## Computed effective hole mass, effective electron mass and band gap for crystals that contain sodium

Calculations with LDA, carried out in SIESTA, provide the effective hole mass, effective electron mass and band gap of the 7 crystals that contain sodium listed below. Structural relaxation was carried out in advance with PBEsol, not with the method used for the values reported here. The mean atomic mass is not a calculated result. It follows directly from the chemical formula. Band gaps from LDA are, as a rule, smaller than those measured.

| crystal | structure | hole mass (mₑ) | mean atomic mass (u) | electron mass (mₑ) | band gap (eV) |
|---|---|---|---|---|---|
| NaLiAs2Se4 | Cm | 0.4 | 62 | 0.1 | 0.52 |
| NaTlO | P6_3mc | 1.5 | 81 | 0.3 | 0.82 |
| Na3LiS4 | P-6m2 | 0.8 | 26 | 0.4 | 0.98 |
| NaAgCl2 | P-3m1 | 1.3 | 50 | 0.4 | 1.58 |
| NaLiNb2O6 | R3m | 1.6 | 31 | 0.7 | 2.37 |
| Na6AsPO8 | P23 | 4.6 | 23 | 0.5 | 3.21 |
| Na3ZnCl5 | I4/mcm | 2.2 | 35 | 0.4 | 3.48 |

The largest band gap in the table belongs to Na3ZnCl5 (3.48 eV). The smallest belongs to NaLiAs2Se4 (0.52 eV). As a rule, though not without exceptions, the crystals with the larger effective hole mass are also those with the larger band gap. This does not hold for NaTlO and Na3LiS4. The effective hole mass is 1.5 mₑ for NaTlO and 0.8 mₑ for Na3LiS4, whereas the band gap is 0.82 eV for NaTlO and 0.98 eV for Na3LiS4, so that the band gap of NaTlO is smaller.